Table of volume per atom and lattice parameter b for crystals of space group Fmmm that contain carbon

PBE calculations in VASP gave the volume per atom and lattice parameter b listed here for 9 crystals of space group Fmmm that contain carbon.

| crystal | volume per atom (Å³) | b (Å) |
|---|---|---|
| Er2Mn2Rh3C4 | 12.05 | 9.66 |
| Ho2Mn5C4 | 11.13 | 9.64 |
| Ca2Co5C4 | 10.78 | 9.61 |
| Sr3Co8C6 | 11.22 | 9.52 |
| La2ErMn8C6 | 11.56 | 9.49 |
| HfNbC2 | 11.85 | 9.13 |
| BaCo2CO | 17.33 | 8.87 |
| SrCo2CO | 15.83 | 8.63 |
| CaCo2CO | 14.43 | 8.62 |

In lattice parameter b, the table spanned 8.62 Å (CaCo2CO) to 9.66 Å (Er2Mn2Rh3C4). A tendency showed between lattice parameter b and volume per atom: as one rose, the other mostly fell.

Er2Mn2Rh3C4 and Sr3Co8C6 did not fit the tendency. Er2Mn2Rh3C4 had the larger lattice parameter b, 9.66 Å against 9.52 Å, and still the larger volume per atom, 12.05 Å³ against 11.22 Å³. With one element moving down its group, as in CaCo2CO 8.62 Å, SrCo2CO 8.63 Å, BaCo2CO 8.87 Å, the lattice parameter b rose every time.